For 8 crystals that contain scandium, the bulk modulus and Young's modulus were computed with PBEsol in VASP 6.6.1. The table shows them.

| crystal | structure | bulk modulus (GPa) | Young's modulus (GPa) |
|---|---|---|---|
| Sc3GaH12 | R-3m | 25 | 21.18 |
| RbMg4ScAs4 | P2/m | 51 | 82.24 |
| ScAlAs2 | P3m1 | 63 | 35.36 |
| Sc2AlIn5 | I4/mmm | 70 | 86.31 |
| MgScAg2 | Heusler | 83 | 84.47 |
| ScAl2In | P4/mmm | 84 | 140.41 |
| ScFe2 | cubic Laves | 155 | 182.99 |
| ScTaFe2 | Heusler | 198 | 233.95 |

The bulk modulus is highest for ScTaFe2 (198 GPa) and lowest for Sc3GaH12 (25 GPa). Crystals with a higher Young's modulus mostly have a higher bulk modulus as well, though not without exceptions. An exception is RbMg4ScAs4: its Young's modulus is higher than that of ScAlAs2 (82.24 GPa against 35.36 GPa), yet its bulk modulus is lower (51 GPa against 63 GPa).